### Calculated transverse speed of sound, density, volume per atom and longitudinal speed of sound of crystals that contain oxygen

The table below lists the transverse speed of sound, density, volume per atom and longitudinal speed of sound of 13 crystals that contain oxygen, calculated with PET-MAD-S 1.6 in UPET 0.3.1.

```
crystal            transverse speed of sound (km/s)  density (g/cm³)  volume per atom (Å³)  longitudinal speed of sound (km/s)
SeO3 (R-3c)                                     5.2             5.58                  9.44                                7.91
W3GeO8 (Pmmm)                                   3.8             9.74                 10.69                                6.85
WMoO4 (P2_1/c)                                  4.1             8.67                 10.98                                7.34
TiNbO4 (Pmn2_1)                                 4.2             5.11                 11.08                                8.12
Ta2NbWO6 (Cm)                                   3.2            10.79                 11.30                                5.71
Hf2TiWO8 (C2/m)                                 3.1             8.43                 11.76                                6.23
VAlPb2O6 (Amm2)                                 2.6             8.30                 11.77                                4.73
HfWO5 (Pmma)                                    3.2             8.36                 12.55                                6.16
IrWO5 (Amm2)                                    3.2             8.32                 13.00                                6.25
TiWO5 (Pmn2_1)                                  3.0             5.65                 13.08                                6.10
W3MoO12 (P4/mmm)                                4.3             6.38                 13.66                                7.66
VInS2O2 (Cmmm)                                  3.1             4.77                 15.19                                6.28
Ba2LaTaO6 (Fm-3m)                               2.7             7.01                 16.36                                5.25
```

In terms of transverse speed of sound, the extremes are SeO3 (5.2 km/s) and VAlPb2O6 (2.6 km/s). There is a broad tendency for a higher transverse speed of sound to go with a higher longitudinal speed of sound. For Ta2NbWO6 and Hf2TiWO8 the pattern is reversed: Ta2NbWO6 has the higher transverse speed of sound (3.2 km/s vs 3.1 km/s) but the lower longitudinal speed of sound (5.71 km/s vs 6.23 km/s).